Listed below are 9 crystals that contain nickel together with their formation energy and net spin moment per atom. The values come from PBEsol calculations performed in the unnamed plane-wave code.

```
crystal,formation energy (eV/atom),net moment per atom (μB)
CoNi3Cu4 (R3m),0.05,0.31
MnCoNi6 (Amm2),-0.01,1.05
Fe4CoNi5 (P4/mmm),-0.04,1.47
FeNi3Ir3Ge (P4mm),-0.10,0.42
Fe2CoNiB2 (Fmm2),-0.32,0.73
ThNi5 (P6/mmm),-0.41,0.16
Al2Ni5Pd (I4/mmm),-0.44,0.17
MnAl2Ni (P4/mmm),-0.45,0.25
Mg4NiO5 (C2/m),-2.34,0.20
```

The formation energies range from -2.34 eV/atom for Mg4NiO5 to 0.05 eV/atom for CoNi3Cu4. A larger net spin moment per atom usually goes with a higher formation energy in this table.

A case that does not fit is the comparison of Fe4CoNi5 (net spin moment per atom 1.47 μB, formation energy -0.04 eV/atom) with CoNi3Cu4 (net spin moment per atom 0.31 μB, formation energy 0.05 eV/atom), where the larger net spin moment per atom is accompanied by a lower formation energy. Of the crystals in the table, 4 contain cobalt. Their mean formation energy is -0.08 eV/atom, while that of the rest is -0.75 eV/atom.